**Table of elastic constant C11 and transverse speed of sound for crystals of three elements**

Below are elastic constant C11 and transverse speed of sound of 12 crystals of three elements. All values were calculated with MACE-MPA-0 in MACE.

\begin{tabular}{lrr}
\hline
crystal & C11 (GPa) & transverse speed of sound (km/s) \\
\hline
NaNbO3 (cubic perovskite) & 373 & 4.709 \\
MgNbC2 (P4/mmm) & 357 & 4.464 \\
TiNb3N4 (Pm-3m) & 609 & 3.417 \\
Hf2Ti2N3 (R3m) & 421 & 3.276 \\
HfNb3O8 (R-3m) & 384 & 3.160 \\
TiNbCo6 (P-6m2) & 343 & 3.035 \\
CdGeN2 (R3m) & 152 & 2.480 \\
KBiO2 (R-3m) & 128 & 2.316 \\
SrCd2As2 (P-3m1) & 93 & 2.094 \\
ZnAlPd (half-Heusler) & 97 & 1.348 \\
CdCoAs (P4/nmm) & 144 & 1.121 \\
MgGa6Pd (P4/mmm) & 60 & 1.095 \\
\hline
\end{tabular}

On the whole, transverse speed of sound follows elastic constant C11: the higher the elastic constant C11, the higher the transverse speed of sound, with exceptions. TiNb3N4 and NaNbO3 go against this: TiNb3N4 has the higher elastic constant C11 (609 GPa against 373 GPa) but the lower transverse speed of sound (3.417 km/s against 4.709 km/s).